Table of density and volume per atom across crystals of space group Pa-3

The following table gives calculated density and volume per atom for 8 crystals of space group Pa-3. The calculations used MACE-MPA-0+D3(BJ) and were carried out in MACE 0.3.16. Unlike the other columns, the mean atomic mass needs no calculation, since the formula alone determines it.

```
crystal  density (g/cm³)  volume per atom (Å³)  mean atomic mass (u)
CdTe2               6.71                30.324                122.54
CdSe2               6.07                24.650                 90.12
GaAs                5.67                21.176                 72.32
AlAs                4.03                20.975                 50.95
CdS2                4.66                20.966                 58.84
ZnSe2               5.91                20.916                 74.44
CdO2                6.30                12.696                 48.14
GeN2                6.35                 8.766                 33.55
```

The volume per atom spans a range from 8.766 Å³ for GeN2 up to 30.324 Å³ for CdTe2. In most rows, a higher mean atomic mass is paired with a larger volume per atom. Treat this as a tendency, not a rule. ZnSe2 and AlAs go against this tendency. The mean atomic mass of ZnSe2 (74.44 u) is higher than that of AlAs (50.95 u), yet its volume per atom (20.916 Å³) is smaller than the volume per atom of AlAs (20.975 Å³).